This table summarises the Fermi velocity, volume per atom and density of states near the Fermi level of 10 crystals of space group I4/mmm. The values are not measured but were calculated with PBE in VASP 6.6.1. It should be kept in mind that the mean atomic mass is determined by the formula, not by the calculations.

| crystal | mean Fermi velocity (×10⁵ m/s) | volume per atom (Å³) | mean atomic mass (u) | DOS within 0.2 eV of the Fermi level (states/eV per atom) |
|---|---|---|---|---|
| MgHg2 | 10.265 | 22.81 | 141.83 | 0.3 |
| MnSi2 | 4.165 | 11.81 | 37.04 | 0.3 |
| TaPd3 | 5.170 | 15.54 | 125.05 | 0.4 |
| AlTl2 | 9.033 | 27.15 | 145.25 | 0.4 |
| ScAg2 | 5.032 | 19.03 | 86.90 | 0.4 |
| MgN2 | 4.079 | 10.13 | 17.44 | 0.5 |
| TiGa2 | 4.428 | 16.54 | 62.44 | 0.6 |
| Mn3Sn | 2.623 | 14.35 | 70.88 | 0.6 |
| FeCo2Ni | 3.055 | 11.09 | 58.10 | 1.0 |
| Ni3Pd | 2.420 | 12.09 | 70.62 | 1.7 |

The volume per atom and the mean atomic mass rise together in most cases, though not in every pair of crystals. TiGa2 departs from this trend. Its volume per atom is larger than that of Mn3Sn (16.54 Å³ against 14.35 Å³), yet its mean atomic mass is lower (62.44 u against 70.88 u).